The table lists the electron affinity and minimum direct gap of 9 films with (001) faces, all calculated with RPBE in VASP 6.6.1. PBE supplies the relaxed structures on which these calculations rest.

<table>
<tr><th>crystal</th><th>crystal structure</th><th>film</th><th>electron affinity (eV)</th><th>minimum direct gap (eV)</th></tr>
<tr><td>BiAsO4(001)</td><td>I4_1/a</td><td>8.9 Å</td><td>4.621</td><td>2.69</td></tr>
<tr><td>SrMgO2(001)</td><td>Pnma</td><td>17.1 Å</td><td>2.631</td><td>2.93</td></tr>
<tr><td>SiGeO4(001)</td><td>P2/c</td><td>9.3 Å</td><td>4.126</td><td>3.19</td></tr>
<tr><td>HfTiO4(001)</td><td>P2/c</td><td>10.3 Å</td><td>3.688</td><td>2.25</td></tr>
<tr><td>SrMoO4(001)</td><td>I4_1/a</td><td>12.2 Å</td><td>3.394</td><td>3.65</td></tr>
<tr><td>AgCl(001)</td><td>rock salt</td><td>11.2 Å</td><td>4.206</td><td>2.35</td></tr>
<tr><td>Ge(001)</td><td>diamond</td><td>8.6 Å, H-capped</td><td>3.651</td><td>1.12</td></tr>
<tr><td>PbTe(001)</td><td>rock salt</td><td>13.1 Å</td><td>3.339</td><td>1.21</td></tr>
<tr><td>SnF2(001)</td><td>P4_12_12</td><td>15.0 Å</td><td>2.533</td><td>3.51</td></tr>
</table>

The minimum direct gap is largest for SrMoO4(001) and smallest for Ge(001): 3.65 eV against 1.12 eV. In this table, the minimum direct gap and the electron affinity show no clear relation. The mean minimum direct gap comes to 2.94 eV for the 5 crystals that contain oxygen, against 2.05 eV for the rest.